# Bulk modulus and elastic constant C13 across crystals of space group R-3m

Calculations with PET-OMat-S, run in UPET, supply the bulk modulus and elastic constant C13 of the 14 crystals of space group R-3m in the table.

```
crystal     bulk modulus (GPa)  C13 (GPa)
Ta4VC5                     308      205.4
FeRuSi4                    172      157.9
Hf3NbC4                    243      139.4
ScVC2                      221      129.9
HfNbGe2                    132      124.7
Al4CoRh                    117       95.3
Al4Ni2AgRu                 148       95.0
TaNiSi4                    138       91.7
Sc2Ga2InN5                 186       84.8
LaMg2Co9                   111       75.5
Ga6InN7                    190       69.2
Sn5Se4S                     49       40.8
Pb5TeS4                     47       36.4
CaPbTe2                     37       28.1
```

A higher elastic constant C13 usually goes with a higher bulk modulus, although the trend is not strict. One exception involves HfNbGe2 and Ga6InN7. Although HfNbGe2 has the higher elastic constant C13, with 124.7 GPa against 69.2 GPa, its bulk modulus of 132 GPa is lower than that of Ga6InN7, 190 GPa.